# Results for crystals of three elements: mean nearest-neighbour distance and density

For 8 crystals of three elements, the mean nearest-neighbour distance and density were computed with UPET using PET-OMat-S. The values are collected in the table below. Unlike the other columns, the mean atomic mass requires no calculation, since it is fixed by the formula.

```
crystal   structure  mean atomic mass (u)  mean nearest-neighbour distance (Å)  density (g/cm³)
AlGa5N6        P31m                 38.30                               1.9392             5.50
TaAgO3         R-3c                 67.36                               2.0951             9.00
Ti3Al2Cu       P2/m                 43.52                               2.7414             4.66
GdCo2Ge2     I4/mmm                 84.08                               2.4919             8.63
BaNbPt4       F-43m                168.43                               2.8949            14.29
CsRbBr8          Pc                 85.76                               2.7587             3.44
AlB2N3       Cmc2_1                 15.10                               1.6153             3.42
Au2PdSn     Heusler                154.77                               2.8950            13.76
```

Broadly speaking, mean atomic mass and density move together: the crystals whose mean atomic mass is higher mostly show a higher density. Counter to this trend, the mean atomic mass of CsRbBr8 (85.76 u) is higher than that of AlGa5N6 (38.30 u), and yet the density of CsRbBr8 (3.44 g/cm³) is lower than that of AlGa5N6 (5.50 g/cm³). Heavier atoms would by themselves make CsRbBr8 denser than AlGa5N6. The volume per atom, however, is 41.453 Å³ for CsRbBr8 and only 11.561 Å³ for AlGa5N6, and because density is mass over volume per atom, the larger volume gives CsRbBr8 the lower density.